# Values of mean nearest-neighbour distance, density and effective electron mass for crystals of space group Cmc2_1

Here we look at 11 crystals of space group Cmc2_1. For each one the table gives mean nearest-neighbour distance, density and effective electron mass, calculated with r2SCAN using the unnamed plane-wave code.

| crystal | mean nearest-neighbour distance (Å) | density (g/cm³) | electron mass (mₑ) |
|---|---|---|---|
| LuTaO4 | 1.989 | 8.9 | 1.64 |
| ZnPbF4 | 2.079 | 6.9 | 0.86 |
| LaSbO4 | 2.035 | 6.6 | 0.56 |
| CdHg2S3 | 2.551 | 6.5 | 0.06 |
| Cu2GeSe2S | 2.300 | 5.3 | 0.07 |
| Si2SnC3 | 1.934 | 4.9 | 0.34 |
| MgCd2Se3 | 2.601 | 4.8 | 0.15 |
| Si2Ge3Sn | 2.436 | 4.6 | 0.13 |
| SrZnF4 | 2.073 | 4.6 | 0.54 |
| Sc3BN4 | 1.863 | 3.6 | 0.71 |
| Ti2SN2 | 1.975 | 2.9 | 0.96 |

We find no clear trend connecting mean nearest-neighbour distance and density for these crystals.